**Table of crystals of space group P-4m2 with Young's modulus, bulk modulus and elastic constant C44**

Here we collect Young's modulus, bulk modulus and elastic constant C44 of 8 crystals of space group P-4m2, each value calculated with MACE-MPA-0+D3(BJ) using MACE.

\begin{tabular}{lrrr}
\hline
crystal & Young's modulus (GPa) & bulk modulus (GPa) & C44 (GPa) \\
\hline
Hf4Ti2SiGeO16 & 182.2 & 213 & 44 \\
YAlN2 & 72.6 & 133 & 22 \\
YScN2 & 83.7 & 125 & 45 \\
YGaN2 & 73.2 & 117 & 29 \\
YInN2 & 76.4 & 103 & 31 \\
KTiCuN2 & 50.0 & 85 & 1 \\
GaAlAs2 & 93.2 & 81 & 49 \\
InAgSe2 & 23.9 & 47 & 13 \\
\hline
\end{tabular}

GaAlAs2 has the highest elastic constant C44 in the table, at 49 GPa, and KTiCuN2 the lowest, at 1 GPa. The table shows the Young's modulus mostly following the elastic constant C44: higher elastic constant C44, higher Young's modulus. YScN2 and Hf4Ti2SiGeO16 do not fit the tendency. With the higher elastic constant C44 (45 GPa against 44 GPa), YScN2 still has the lower Young's modulus (83.7 GPa against 182.2 GPa). Down one group of the periodic table the elastic constant C44 increases step by step: YAlN2 22 GPa, YGaN2 29 GPa, YInN2 31 GPa.